# Crystals that contain copper: minimum optical phonon frequency and maximum zone-centre phonon frequency without LO shift

Below are 12 crystals that contain copper with their minimum optical phonon frequency and maximum zone-centre phonon frequency without LO shift. The values come from PET-MAD-S 1.6 calculations run in UPET. The mean atomic mass is taken from the formula of each crystal. It is not a result of the calculations.

```
crystal    structure  min. optical phonon at Γ (cm⁻¹)  max. phonon at Γ, no LO shift (cm⁻¹)  mean atomic mass (u)
LiCuHBr          R3m                            114.2                                1757.2                 37.85
Ba2Cu2AsP      P-6m2                             72.3                                 200.8                 84.61
CuAuGe2        P-3m1                             75.6                                 243.8                101.44
GaCuTeS          R3m                             54.1                                 380.4                 73.23
MgCuPCl        I-4m2                             16.6                                 405.5                 38.57
AlCuMo2O8         P2                            116.3                                 826.1                 34.20
Cu3Br4F2      I4/mmm                            −36.0                                 568.0                 60.92
Nb4Cu3        P6/mmm                            108.7                                 300.8                 80.32
Ti2AlCu         P3m1                             91.1                                 300.8                 46.57
Ta2Al5Cu      P4/mmm                             72.2                                 364.6                 70.04
TiAl4Cu         Cmme                             55.5                                 367.2                 36.56
Cu2Hg3Pt3       P4mm                             38.2                                 169.5                164.26
```

As a rule here, the mean atomic mass is lower in crystals whose maximum zone-centre phonon frequency without LO shift is higher. GaCuTeS and Ti2AlCu go against this. Although GaCuTeS has the higher maximum zone-centre phonon frequency without LO shift of the two (380.4 cm⁻¹ and 300.8 cm⁻¹), its mean atomic mass of 73.23 u is higher than the 46.57 u of Ti2AlCu. Among these crystals, LiCuHBr has the highest maximum zone-centre phonon frequency without LO shift (1757.2 cm⁻¹) and Cu2Hg3Pt3 the lowest maximum zone-centre phonon frequency without LO shift (169.5 cm⁻¹).

Negative values in the table are imaginary frequencies, written with a minus sign. Where one appears, the structure is not stable as given.